Each row holds one of 11 crystals of space group P6_3/mmc, with its elastic constant C12, formation energy and shear modulus as calculated by PBEsol in SIESTA.

<table>
<tr><th>crystal</th><th>C12 (GPa)</th><th>formation energy (eV/atom)</th><th>shear modulus (GPa)</th></tr>
<tr><td>ScInO3</td><td>163.4</td><td>−2.65</td><td>62.2</td></tr>
<tr><td>NaTaO2</td><td>112.2</td><td>−2.40</td><td>114.4</td></tr>
<tr><td>LuAuO2</td><td>68.6</td><td>−2.26</td><td>29.2</td></tr>
<tr><td>Hf2SN2</td><td>171.6</td><td>−2.10</td><td>78.4</td></tr>
<tr><td>Li3As</td><td>20.8</td><td>−0.73</td><td>32.2</td></tr>
<tr><td>LaZnSi</td><td>47.0</td><td>−0.68</td><td>65.3</td></tr>
<tr><td>ZnWN2</td><td>213.1</td><td>−0.67</td><td>153.1</td></tr>
<tr><td>Li3Sb</td><td>14.4</td><td>−0.64</td><td>24.5</td></tr>
<tr><td>BaLiPdH3</td><td>38.1</td><td>−0.59</td><td>19.6</td></tr>
<tr><td>Li3Bi</td><td>12.8</td><td>−0.54</td><td>21.4</td></tr>
<tr><td>Na3P</td><td>19.8</td><td>−0.36</td><td>16.6</td></tr>
</table>

The data show a tendency for the elastic constant C12 to follow the shear modulus, so crystals with a higher shear modulus mostly show a higher elastic constant C12. Compare Li3Sb with BaLiPdH3: Li3Sb has a higher shear modulus (24.5 GPa against 19.6 GPa), and still its elastic constant C12 is lower (14.4 GPa against 38.1 GPa). For the 4 crystals that contain lithium, the elastic constant C12 averages 21.5 GPa, compared with 113.7 GPa for the rest.